The table below lists the surface energy, band gap and electron affinity of 6 films that contain arsenic, all calculated with PBEsol in SIESTA.

```json
[
  {"crystal": "InAs(110)", "crystal structure": "zinc blende", "film": "17.2 Å", "surface energy (J/m²)": 0.589, "band gap (eV)": 0.507, "electron affinity (eV)": 4.29},
  {"crystal": "ZnGeAs2(110)", "crystal structure": "I-42d", "film": "4.1 Å", "surface energy (J/m²)": 0.601, "band gap (eV)": 1.032, "electron affinity (eV)": 4.35},
  {"crystal": "Al4SbAs2P(11-20)", "crystal structure": "R3m", "film": "4.1 Å", "surface energy (J/m²)": 0.652, "band gap (eV)": 1.856, "electron affinity (eV)": 3.60},
  {"crystal": "GaAs(110)", "crystal structure": "zinc blende", "film": "10.1 Å", "surface energy (J/m²)": 0.725, "band gap (eV)": 0.794, "electron affinity (eV)": 4.07},
  {"crystal": "K2Be2AsP(11-20)", "crystal structure": "P-6m2", "film": "7.6 Å", "surface energy (J/m²)": 0.752, "band gap (eV)": 1.433, "electron affinity (eV)": 2.05},
  {"crystal": "AlAs(110)", "crystal structure": "zinc blende", "film": "8.0 Å", "surface energy (J/m²)": 0.838, "band gap (eV)": 1.082, "electron affinity (eV)": 4.24}
]
```

For the band gap, the extremes are Al4SbAs2P(11-20) (1.856 eV) and InAs(110) (0.507 eV), the former being the largest and the latter the smallest. There is a tendency, rather than a strict rule, for a larger band gap to accompany a smaller electron affinity. The trend does not hold for ZnGeAs2(110) and InAs(110). Although the band gap of ZnGeAs2(110) is larger (1.032 eV against 0.507 eV), its electron affinity of 4.35 eV is larger than the 4.29 eV of InAs(110).